Calculations with LDA in VASP 6.6.1 gave the band gap, electron affinity and ionisation energy shown here. The table contains 13 films that contain gallium. The structures used here come from an earlier relaxation with PBE.

| crystal | crystal structure | film | band gap (eV) | electron affinity (eV) | ionisation energy (eV) |
|---|---|---|---|---|---|
| AlGaO3(0001) | R-3 | 4.5 Å | 2.63 | 3.6 | 6.28 |
| Ga2O3(100) | C2/m | 12.1 Å | 1.89 | 5.5 | 7.39 |
| AlGaSbAs(11-20) | P3m1 | 4.2 Å | 1.56 | 4.0 | 5.60 |
| Ga2Ag2TeS3(110) | – | 8 Å, Te at the surface | 1.56 | 4.2 | 5.76 |
| GaN(10-10) | wurtzite | 11.2 Å | 1.42 | 4.6 | 6.01 |
| LiGaSe2(11-20) | R3m | 8.1 Å | 1.20 | 4.7 | 5.95 |
| GaP(110) | zinc blende | 7.8 Å | 1.17 | 4.4 | 5.55 |
| GaSb(110) | zinc blende | 4.4 Å | 0.85 | 4.2 | 5.05 |
| GaAs(11-20) | wurtzite | 12.2 Å | 0.84 | 4.4 | 5.22 |
| GaAlSb2(11-20) | R3m | 8.8 Å | 0.67 | 4.2 | 4.91 |
| GaInN2(010) | Pmc2_1 | 17.7 Å | 0.40 | 5.1 | 5.47 |
| Al3GaInAs5(11-20) | R3m | 6.2 Å | 0.35 | 5.1 | 5.42 |
| GaAlAs2(11-20) | R3m | 6.1 Å | 0.31 | 5.1 | 5.41 |

In most cases, the crystal with the larger band gap also has the higher ionisation energy. Some pairs break this pattern. Against the trend, the ionisation energy of GaSb(110) is lower than that of GaInN2(010), at 5.05 eV against 5.47 eV. This holds although the band gap of GaSb(110) is larger, at 0.85 eV against 0.40 eV.